Table of calculated change in volume per atom and density of states near the Fermi level for arsenic-doped crystals

For 16 arsenic-doped crystals, the change in volume per atom and density of states near the Fermi level were calculated with r2SCAN using VASP 6.6.1. The results are collected in the following table.

| crystal | crystal structure | defect | change in volume (%) | DOS within 0.4 eV of the Fermi level (states/eV per atom) |
|---|---|---|---|---|
| SiSn2 | Imma | As-doped, cell of 30 atoms | -0.97 | 0.133 |
| Si4GeC3 | P-43m | As-doped, cell of 32 atoms | -0.63 | 0.040 |
| PdSe2 | Pa-3 | As-doped, cell of 24 atoms | -0.58 | 0.529 |
| Si7Ge | R3 | As-doped, cell of 32 atoms | -0.22 | 0.152 |
| SrPd2Ge2 | I4/mmm | As-doped, cell of 25 atoms | 0.04 | 0.507 |
| Ta2NbGe6 | C222 | As-doped, cell of 36 atoms | 0.14 | 0.314 |
| Mo3Si | Pm-3n | As-doped, cell of 32 atoms | 0.39 | 0.469 |
| Ge3Sn5 | P-43m | As-doped, cell of 32 atoms | 0.90 | 0.117 |
| NiWP | P-62m | As-doped, cell of 27 atoms | 1.18 | 0.563 |
| Nb4CoP | P4/mcc | As-doped, cell of 24 atoms | 1.19 | 0.795 |
| Ni2MoSi3 | R3m | As-doped, cell of 24 atoms | 1.27 | 0.436 |
| CoNi3Si2 | Pmc2_1 | As-doped, cell of 24 atoms | 1.68 | 0.452 |
| Sc3GeN2 | P6_3/mmc | As-doped, cell of 36 atoms | 3.92 | 0.202 |
| TaWN2 | Pmm2 | As-doped, cell of 24 atoms | 5.25 | 0.364 |
| Si3C | P3m1 | As-doped, cell of 32 atoms | 5.26 | 0.139 |
| TaRuN | P4/nmm | As-doped, cell of 24 atoms | 19.48 | 0.523 |

Of the crystals in the table, As-doped TaRuN has the largest change in volume per atom at 19.48 %, and As-doped SiSn2 the smallest at -0.97 %. In this table, the density of states near the Fermi level shows no clear dependence on the change in volume per atom. The mean change in volume per atom is 9.55 % for the 3 crystals that contain nitrogen and 0.74 % for all other crystals in the table.